The table below lists the formation energy, density, band gap and volume per atom of 8 crystals of space group R3m that contain oxygen, all calculated with LDA in the unnamed plane-wave code.

| crystal | formation energy (eV/atom) | density (g/cm³) | band gap (eV) | volume per atom (Å³) |
|---|---|---|---|---|
| GaAgTeO | -0.437 | 7.485 | 0.00 | 17.8 |
| GaAgSeO | -0.568 | 7.664 | 0.00 | 14.8 |
| GaAgSO | -0.742 | 6.873 | 0.00 | 13.6 |
| InGaZnO4 | -1.939 | 6.593 | 1.32 | 11.3 |
| AlInCdO4 | -2.177 | 6.372 | 1.14 | 11.8 |
| YInCdO4 | -2.242 | 6.208 | 1.05 | 14.5 |
| CsLiTaNbO6 | -2.754 | 6.539 | 2.52 | 12.9 |
| BaSrTi2O6 | -3.525 | 5.831 | 1.99 | 11.9 |

Band gap and formation energy tend to move in opposite directions here. The crystals with a larger band gap mostly show a lower formation energy. Compare InGaZnO4 and YInCdO4: InGaZnO4 has a band gap of 1.32 eV and YInCdO4 one of 1.05 eV, so InGaZnO4 has the larger band gap. Its formation energy is higher, though: -1.939 eV/atom for InGaZnO4, -2.242 eV/atom for YInCdO4. 3 of the crystals contain silver. Their band gap averages 0.00 eV, while the others come to 1.60 eV.